Results for crystals that contain rhodium (electron–phonon coupling constant, formation energy, volume per atom and basal-plane product of resistivity and mean free path)

For this table I ran the unnamed code with PBEsol on 21 crystals that contain rhodium and took their electron–phonon coupling constant, formation energy, volume per atom and basal-plane product of resistivity and mean free path from the output.

```
crystal            electron–phonon coupling λ  formation energy (eV/atom)  volume per atom (Å³)  basal-plane product of resistivity and mean free path (×10⁻¹⁶ Ω m²)
TaAl3Rh2 (P4mm)                           0.5                      -0.668                14.399                                                                 23.7
PdRhO2 (R-3m)                             0.1                      -0.604                11.804                                                                 17.0
LaRhSi3 (I4mm)                            0.5                      -0.912                17.602                                                                 16.0
Al3NiRhRu (P4mm)                          0.2                      -0.825                12.714                                                                 13.8
Al3NiRh2 (P4/mmm)                         0.3                      -0.936                12.693                                                                 13.1
AlRh2Mo (P4/mmm)                          0.2                      -0.625                13.698                                                                 12.6
TaCo2Rh (P4/mmm)                          0.2                      -0.369                12.510                                                                 10.0
Al2CuRh3 (P4/mmm)                         0.2                      -0.721                12.925                                                                  9.5
NbRh (NiAs type)                          1.0                      -0.028                17.452                                                                  8.8
AlCuRh2 (P4/mmm)                          0.3                      -0.517                12.801                                                                  8.3
AuRhSn2 (P-3m1)                           0.4                      -0.371                20.307                                                                  8.3
NbAlRh2 (P4/mmm)                          0.6                      -0.785                14.248                                                                  8.2
NbAlCuRh (P4mm)                           0.6                      -0.453                13.974                                                                  8.1
Al3CoRh (P3m1)                            0.5                      -0.617                14.280                                                                  8.0
Cu2Rh (CdI2 type)                         0.3                       0.051                12.248                                                                  6.8
RhRu5 (R32)                               0.4                       0.000                13.341                                                                  6.7
Ag2RhIr (P3m1)                            0.3                       0.164                15.101                                                                  6.5
TaRhRu2 (P4/mmm)                          0.5                      -0.330                14.275                                                                  5.8
AgRhIr2 (P3m1)                            0.3                       0.148                14.498                                                                  5.2
RhRu3 (P-6m2)                             0.4                      -0.010                13.367                                                                  4.9
RhRu (P-3m1)                              0.4                      -0.012                13.432                                                                  4.4
```

Where the formation energy is higher, the basal-plane product of resistivity and mean free path is mostly smaller. One case that goes against this is PdRhO2 and NbAlRh2: PdRhO2 has the higher formation energy of the two (-0.604 eV/atom against -0.785 eV/atom), yet its basal-plane product of resistivity and mean free path of 17.0 ×10⁻¹⁶ Ω m² is larger than the 8.2 ×10⁻¹⁶ Ω m² of NbAlRh2. TaAl3Rh2 comes out on top in basal-plane product of resistivity and mean free path at 23.7 ×10⁻¹⁶ Ω m², while RhRu sits at the bottom with 4.4 ×10⁻¹⁶ Ω m².